This table collects calculated elastic constant C44 and lattice parameter c for 8 crystals of space group I-4, obtained with LDA in GPAW 26.7.0.

```
crystal      C44 (GPa)   c (Å)
Mg2SiSnN4          129   8.737
GaCu2BSe4           54  10.381
HgAl2Se4            32  10.693
ZnAl2Se4            39  10.735
ZnGaInSe4           30  11.203
AlInCdSe4           28  11.208
MgZnCd2Te4          23  12.572
MgZnCdHgTe4         22  12.587
```

Crystals with a larger lattice parameter c mostly have a lower elastic constant C44, though not without exception. Compare ZnAl2Se4 and HgAl2Se4: the lattice parameter c is 10.735 Å for ZnAl2Se4 and 10.693 Å for HgAl2Se4, yet the elastic constant C44 of ZnAl2Se4, 39 GPa, is higher than that of HgAl2Se4, 32 GPa. The mean elastic constant C44 is 24 GPa among the 3 crystals that contain cadmium and 57 GPa among the others. Of all entries, Mg2SiSnN4 has the highest elastic constant C44, 129 GPa, and MgZnCdHgTe4 the lowest, 22 GPa.